Table of mean nearest-neighbour distance and longitudinal speed of sound for crystals that contain magnesium

Listed below are 15 crystals that contain magnesium with their mean nearest-neighbour distance and longitudinal speed of sound. All values were calculated with SevenNet-0 in SevenNet. Some of the crystals here exist only on paper, and calculations of this kind cannot show whether all of them can be made.

| crystal | mean nearest-neighbour distance (Å) | longitudinal speed of sound (km/s) |
|---|---|---|
| Sr2MgSb2 (Cmc2_1) | 3.0672 | 3.3 |
| Mg3Bi2 (P-3m1) | 3.0156 | 2.7 |
| MgAg (CsCl type) | 2.8924 | 3.6 |
| MgPd2Pt5 (I4/mmm) | 2.7851 | 3.9 |
| MgSe (rock salt) | 2.7564 | 5.2 |
| Mg6ZnSe7 (R-3m) | 2.7415 | 4.9 |
| Mg2SeS (R-3m) | 2.6705 | 5.7 |
| Li2MgSnSe3S (Pc) | 2.4888 | 3.6 |
| Mg2Ge2As3P (C2) | 2.4552 | 4.4 |
| Mg3Zn2CdS6 (Pm) | 2.4162 | 5.3 |
| MgZr2O5 (Cmcm) | 2.0518 | 7.0 |
| MgZn3Cd2O6 (Cm) | 2.0352 | 5.4 |
| Mg3Cu5O8 (Pm) | 1.9668 | 5.5 |
| MgTiO3 (R3c) | 1.9041 | 7.9 |
| Mg2ZrSiO6 (R3) | 1.9003 | 7.7 |

Where the longitudinal speed of sound is higher, the mean nearest-neighbour distance is mostly smaller. Against this tendency, MgSe has a higher longitudinal speed of sound than Li2MgSnSe3S (5.2 km/s against 3.6 km/s) and still a larger mean nearest-neighbour distance (2.7564 Å against 2.4888 Å). The mean nearest-neighbour distance is largest for Sr2MgSb2 (3.0672 Å) and smallest for Mg2ZrSiO6 (1.9003 Å).